**Calculated elastic constant C13, elastic constant C12, elastic constant C33 and longitudinal speed of sound for a set of crystals of space group I4/mmm**

The table below lists the elastic constant C13, elastic constant C12, elastic constant C33 and longitudinal speed of sound of 9 crystals of space group I4/mmm, calculated with PBEsol in the unnamed plane-wave code.

```
crystal    C13 (GPa)  C12 (GPa)  C33 (GPa)  longitudinal speed of sound (km/s)
ThFe2Si2         106      146.0        242                                 5.8
Ti4CN3           128      139.2        595                                10.3
Ti3VC4           128      126.9        595                                10.3
CoCu2            154      101.0        239                                 5.4
Ti2GaCu          127       90.5        184                                 5.4
ThAl8Fe4          57       51.9        304                                 6.7
KCuO              17       27.8         63                                 4.0
Ba8Sb4H2O         18       20.0         72                                 3.5
K2Na3Br5           7       16.8         42                                 3.2
```

The 3 crystals that contain titanium have a mean longitudinal speed of sound of 8.7 km/s, compared with 4.8 km/s for the rest. On the whole, the higher the longitudinal speed of sound, the higher the elastic constant C33. Compare KCuO and Ba8Sb4H2O. The longitudinal speed of sound of KCuO (4.0 km/s) is higher than that of Ba8Sb4H2O (3.5 km/s), but the elastic constant C33 of KCuO (63 GPa) is lower than that of Ba8Sb4H2O (72 GPa).